Calculations with LDA in GPAW gave the electron affinity, band gap and ionisation energy of the 10 films with (110) faces listed here.

```
crystal        crystal structure                     film  electron affinity (eV)  band gap (eV)  ionisation energy (eV)
RbKNa2H4(110)                  –  10 Å, Rb at the surface                   0.939          2.319                    3.26
Ge(110)                   I4/mmm         12.2 Å, H-capped                   4.055          0.475                    4.53
ZnSnSb2(110)               I-42d                    4.4 Å                   4.524          0.441                    4.96
AlSb(110)            zinc blende                   10.8 Å                   4.571          0.477                    5.05
Si(110)                  diamond          3.8 Å, H-capped                   3.174          2.032                    5.21
RbBr(110)              CsCl type                   16.8 Å                   1.726          3.710                    5.44
AlAs(110)            zinc blende                   10.0 Å                   4.796          0.724                    5.52
CsCl(110)              CsCl type                   16.8 Å                   1.089          4.583                    5.67
ZnSe(110)            zinc blende                    7.9 Å                   3.941          1.881                    5.82
ZrO2(110)               I4_1/amd                    5.6 Å                   2.968          3.960                    6.93
```

Crystals with a larger band gap tended to have a smaller electron affinity. Compared with Ge(110), AlAs(110) had a larger band gap, 0.724 eV against 0.475 eV, but a larger electron affinity, 4.796 eV against 4.055 eV, contrary to the tendency. No crystal in the table exceeded CsCl(110) in band gap, which came to 4.583 eV, and none fell below ZnSnSb2(110), at 0.441 eV.